# Calculated mean nearest-neighbour distance and surface energy for films with (001) faces

This table holds the mean nearest-neighbour distance and surface energy of 16 films with (001) faces, calculated with MEAM in LAMMPS.

<table>
<tr><th>crystal</th><th>crystal structure</th><th>film</th><th>mean nearest-neighbour distance (Å)</th><th>surface energy (J/m²)</th></tr>
<tr><td>W(001)</td><td>bcc</td><td>4.7 Å</td><td>2.71</td><td>3.9</td></tr>
<tr><td>Ir(001)</td><td>fcc</td><td>11.6 Å</td><td>2.72</td><td>2.9</td></tr>
<tr><td>VNi2(001)</td><td>Immm</td><td>11.4 Å</td><td>2.52</td><td>2.4</td></tr>
<tr><td>Co2Pd(001)</td><td>Immm</td><td>7.9 Å</td><td>2.53</td><td>2.1</td></tr>
<tr><td>Ni3Pt2(001)</td><td>C2/m</td><td>4.1 Å</td><td>2.46</td><td>2.0</td></tr>
<tr><td>CoPd(001)</td><td>Fd-3m</td><td>3.8 Å</td><td>2.49</td><td>1.9</td></tr>
<tr><td>Ni(001)</td><td>fcc</td><td>10.4 Å</td><td>2.48</td><td>1.9</td></tr>
<tr><td>Ni2Cu3(001)</td><td>C2/m</td><td>12.1 Å</td><td>2.47</td><td>1.8</td></tr>
<tr><td>TiN(001)</td><td>rock salt</td><td>8.4 Å</td><td>2.08</td><td>1.8</td></tr>
<tr><td>Pd(001)</td><td>fcc</td><td>17.4 Å</td><td>2.74</td><td>1.7</td></tr>
<tr><td>CoCu3(001)</td><td>Cmcm</td><td>3.5 Å</td><td>2.43</td><td>1.5</td></tr>
<tr><td>NiCu6(001)</td><td>C2/m</td><td>7.5 Å</td><td>2.50</td><td>1.4</td></tr>
<tr><td>CoCu2(001)</td><td>I4/mmm</td><td>5.6 Å</td><td>2.49</td><td>1.4</td></tr>
<tr><td>NiCu2(001)</td><td>I4/mmm</td><td>5.3 Å</td><td>2.50</td><td>1.4</td></tr>
<tr><td>Al(001)</td><td>fcc</td><td>12.1 Å</td><td>2.86</td><td>0.8</td></tr>
<tr><td>Li(001)</td><td>fcc</td><td>6.5 Å</td><td>3.07</td><td>0.4</td></tr>
</table>

W(001) has the highest surface energy in the table, 3.9 J/m², and Li(001) has the lowest surface energy, 0.4 J/m². The surface energy and the mean nearest-neighbour distance do not appear to be related in any clear way here.